This brief covers 10 crystals that contain silicon. For each, it gives mean nearest-neighbour distance and formation energy. The values come from PBE+D3(BJ) calculations run in SIESTA 5.4.2.

| crystal | structure | mean nearest-neighbour distance (Å) | formation energy (eV/atom) |
|---|---|---|---|
| Si8Ge3C3 | Cm | 2.0919 | 0.41 |
| Si3SnC4 | Pmm2 | 1.9247 | 0.05 |
| MgSiSb2 | Pna2_1 | 2.6383 | 0.04 |
| Mg6SiGeSn | Imm2 | 2.7603 | -0.19 |
| MgSiAs2 | Pna2_1 | 2.4178 | -0.27 |
| SiC | P6_3mc | 1.8912 | -0.28 |
| Si2GeSn3N8 | Pm | 1.8546 | -0.28 |
| SiC | wurtzite | 1.8892 | -0.28 |
| SiC | P3m1 | 1.8910 | -0.29 |
| MgSiN2 | Pna2_1 | 1.8319 | -1.44 |

- The formation energy spans from -1.44 eV/atom for MgSiN2 to 0.41 eV/atom for Si8Ge3C3.
- The trend is positive. A larger mean nearest-neighbour distance usually comes with a higher formation energy.
- The trend fails for Mg6SiGeSn and Si8Ge3C3. By mean nearest-neighbour distance, Mg6SiGeSn is ahead: 2.7603 Å against 2.0919 Å. By formation energy, the result is lower for Mg6SiGeSn: -0.19 eV/atom against 0.41 eV/atom.
- Compare Si2GeSn3N8 and MgSiN2. Their mean nearest-neighbour distances are 1.8546 Å and 1.8319 Å, nearly equal. Their formation energies are -0.28 eV/atom and -1.44 eV/atom, clearly apart.